## Results for crystals that contain aluminium: band gaps

This table gives the band gaps for 18 crystals that contain aluminium. The values come from calculations with HSEsol, done in the unnamed code. The crystal structures had been relaxed with PBE before these calculations. Unlike the other columns, the mean atomic mass comes from the formula alone. These calculations do not show whether all of these crystals can be made. Some exist only on paper.

| crystal | band gap (eV) | mean atomic mass (u) |
|---|---|---|
| AlFe6AsN2 (I-42m) | 0.00 | 46.5 |
| AlNi2O4 (I4_1/amd) | 0.00 | 29.8 |
| Mn2AlO4 (I4_1/amd) | 0.00 | 28.7 |
| AlGaO3 (cubic perovskite) | 0.00 | 28.9 |
| Cr2AlO4 (I4_1/amd) | 0.00 | 27.9 |
| Ti6AlN7 (C2/m) | 0.00 | 29.4 |
| AlGaIn3P3N2 (Cm) | 0.00 | 56.2 |
| YSc3AlN5 (R3m) | 1.01 | 32.1 |
| Sc3AlN4 (C2/m) | 1.31 | 27.2 |
| AlGa6N7 (C2/m) | 1.94 | 38.8 |
| Al2AsP (R3m) | 2.01 | 40.0 |
| Ba2TaAlO6 (P4/mmm) | 2.14 | 57.9 |
| Y2AlGaN4 (P3m1) | 2.20 | 41.3 |
| Al2CO (P-6m2) | 2.77 | 20.5 |
| ScAl2Ga2InN6 (Cm) | 2.99 | 36.4 |
| La2YAlO6 (P4/mmm) | 3.23 | 49.0 |
| YAlO3 (cubic perovskite) | 4.28 | 32.8 |
| LuAl3O6 (R3) | 6.61 | 35.2 |

In this table, the band gap and the mean atomic mass show no clear relation.